For 10 crystals that contain magnesium we calculated the Poisson's ratio, mean nearest-neighbour distance and elastic constant C33 with PBEsol, using VASP 6.6.1, and the results are collected in the table below.

| crystal | structure | Poisson's ratio | mean nearest-neighbour distance (Å) | C33 (GPa) |
|---|---|---|---|---|
| Mg4SiGe | P4/mmm | 0.19 | 2.744 | 115.41 |
| Mg4ZnO5 | I4/mmm | 0.22 | 2.101 | 290.99 |
| Mg6CdO7 | I4/mmm | 0.24 | 2.086 | 261.21 |
| Rb2MgF4 | I4/mmm | 0.29 | 2.243 | 76.82 |
| MgZn5Se6 | P3m1 | 0.32 | 2.449 | 112.11 |
| Li2MgGa | P6_3/mmc | 0.32 | 2.668 | 60.56 |
| Mg2Zn3SeS4 | I-4m2 | 0.35 | 2.377 | 90.93 |
| Mg2HgAs2 | P3m1 | 0.35 | 2.721 | 92.59 |
| MgTlBi | P4/nmm | 0.35 | 3.086 | 44.12 |
| MgGaIn2 | I-4m2 | 0.41 | 3.111 | 61.64 |

The highest Poisson's ratio in the table belongs to MgGaIn2, at 0.41, while Mg4SiGe has the lowest, at 0.19. There is a general tendency for the elastic constant C33 to be lower where the Poisson's ratio is higher. Mg2Zn3SeS4 and Li2MgGa run against this tendency. Although the Poisson's ratio of Mg2Zn3SeS4 is higher, 0.35 as against 0.32, its elastic constant C33 (90.93 GPa) is higher than that of Li2MgGa (60.56 GPa).